For 9 crystals that contain nitrogen, the Debye temperature, mean nearest-neighbour distance and longitudinal speed of sound were computed with PET-MAD-S 1.6 using UPET, and the results are collected in the following table.

```
crystal            elastic Debye temperature (K)  mean nearest-neighbour distance (Å)  longitudinal speed of sound (km/s)
AlGa5As3PN2 (Pm)                          404.26                                 2.17                               5.626
Hf3C2N (I4/mmm)                           517.97                                 2.29                               5.889
ZrHf5C5N (Cm)                             539.70                                 2.30                               6.172
MoN (WC type)                             546.22                                 2.18                               6.755
Hf2Ti3NbN6 (C2/m)                         588.38                                 2.17                               6.867
HfTaNb2N4 (P-6m2)                         594.41                                 2.20                               6.551
Sc4AlGa2BN8 (P1)                          666.33                                 1.87                               7.324
GaAlN2 (P-4m2)                            753.41                                 1.91                               8.710
SiC3N4 (Pm)                              1334.11                                 1.49                              12.750
```

When the crystals are compared in pairs, the one with the higher longitudinal speed of sound usually has the smaller mean nearest-neighbour distance. This does not hold for HfTaNb2N4 compared with AlGa5As3PN2. With a higher longitudinal speed of sound, 6.551 km/s versus 5.626 km/s, HfTaNb2N4 nonetheless has a larger mean nearest-neighbour distance, 2.20 Å versus 2.17 Å. Of the crystals listed, ZrHf5C5N has the largest mean nearest-neighbour distance, 2.30 Å, and SiC3N4 has the smallest mean nearest-neighbour distance, 1.49 Å.